We calculated the volume per atom and Debye temperature of 14 crystals of two elements with PET-OMat-S, using UPET, and list them in the following table.

```
crystal     structure  volume per atom (Å³)  elastic Debye temperature (K)
Mg3Al      Cu3Au type                  21.0                            382
CoNi2           P-3m1                  10.8                            494
CoPt           P4/nmm                  13.4                            336
Pd2Si    antifluorite                  15.6                            273
Co9Rh            Amm2                  11.2                            455
Ta2Re3           R-3m                  16.2                            345
GeSn      zinc blende                  30.0                            240
Al2Pt    antifluorite                  17.6                            208
Lu5Sn3       P6_3/mcm                  26.5                            247
Hf2C        CdI2 type                  16.6                            262
PtPb        NiAs type                  23.2                            148
CaGe2       CdI2 type                  23.7                            311
CoOs5             R32                  13.8                            427
Co3Pd            Pmmm                  12.1                            423
```

The highest Debye temperature in the table belongs to CoNi2 (494 K), the lowest Debye temperature to PtPb (148 K). Across the table, a higher Debye temperature generally occurs with a smaller volume per atom.

The trend does not hold for Mg3Al and Pd2Si, among others: Mg3Al has the higher Debye temperature of the two (382 K against 273 K) but a larger volume per atom (21.0 Å³ against 15.6 Å³). The 5 crystals that contain cobalt have a mean Debye temperature of 427 K, the others one of 268 K.